The table lists the distance to the site's neighbours, substitution energy and change in volume per atom of 11 point defects in crystals that contain aluminium, calculated with SevenNet-l3i5 in SevenNet.

```json
[
  {"crystal": "Al2Pt", "crystal structure": "antifluorite", "defect": "Ga-doped, cell of 24 atoms", "mean distance to neighbours (Å)": 2.600, "substitution energy (eV)": 0.424, "change in volume (%)": 0.10},
  {"crystal": "AlGaInP3", "crystal structure": "P3m1", "defect": "Zn-doped, cell of 36 atoms", "mean distance to neighbours (Å)": 2.419, "substitution energy (eV)": 0.859, "change in volume (%)": 0.02},
  {"crystal": "Al2Ir", "crystal structure": "P4/mmm", "defect": "Ag-doped, cell of 24 atoms", "mean distance to neighbours (Å)": 2.658, "substitution energy (eV)": 2.394, "change in volume (%)": 0.80},
  {"crystal": "Al5GaN6", "crystal structure": "Cm", "defect": "Ge-doped, cell of 24 atoms", "mean distance to neighbours (Å)": 2.032, "substitution energy (eV)": 4.014, "change in volume (%)": 2.48},
  {"crystal": "AlN", "crystal structure": "P6_3/mmc", "defect": "O-doped, cell of 48 atoms", "mean distance to neighbours (Å)": 2.045, "substitution energy (eV)": -1.100, "change in volume (%)": -0.05},
  {"crystal": "Al2O3", "crystal structure": "R-3c", "defect": "Cl-doped, cell of 40 atoms", "mean distance to neighbours (Å)": 2.211, "substitution energy (eV)": 6.686, "change in volume (%)": 4.04},
  {"crystal": "V3Al", "crystal structure": "Pm-3n", "defect": "Pb-doped, cell of 32 atoms", "mean distance to neighbours (Å)": 2.807, "substitution energy (eV)": 1.026, "change in volume (%)": 1.95},
  {"crystal": "AlInO3", "crystal structure": "P6_3/mmc", "defect": "P-doped, cell of 30 atoms", "mean distance to neighbours (Å)": 2.272, "substitution energy (eV)": 5.521, "change in volume (%)": 4.37},
  {"crystal": "AlGa2Sb3", "crystal structure": "Cm", "defect": "Ge-doped, cell of 24 atoms", "mean distance to neighbours (Å)": 2.723, "substitution energy (eV)": 0.707, "change in volume (%)": 0.78},
  {"crystal": "Al3GaO6", "crystal structure": "Cm", "defect": "Zn-doped, cell of 40 atoms", "mean distance to neighbours (Å)": 2.101, "substitution energy (eV)": 2.766, "change in volume (%)": 0.82},
  {"crystal": "AlInSbAs", "crystal structure": "R3m", "defect": "Zn-doped, cell of 28 atoms", "mean distance to neighbours (Å)": 2.612, "substitution energy (eV)": 0.068, "change in volume (%)": -0.28}
]
```

The largest change in volume per atom belongs to P-doped AlInO3, at 4.37 %. The smallest belongs to Zn-doped AlInSbAs, at -0.28 %. The change in volume per atom tends to be larger where the substitution energy is higher. An exception: the substitution energy of Zn-doped AlGaInP3 is higher than that of Ga-doped Al2Pt (0.859 eV against 0.424 eV), but its change in volume per atom is smaller (0.02 % against 0.10 %).

Defect energies are given for neutral defects, with atoms exchanged with the pure elements.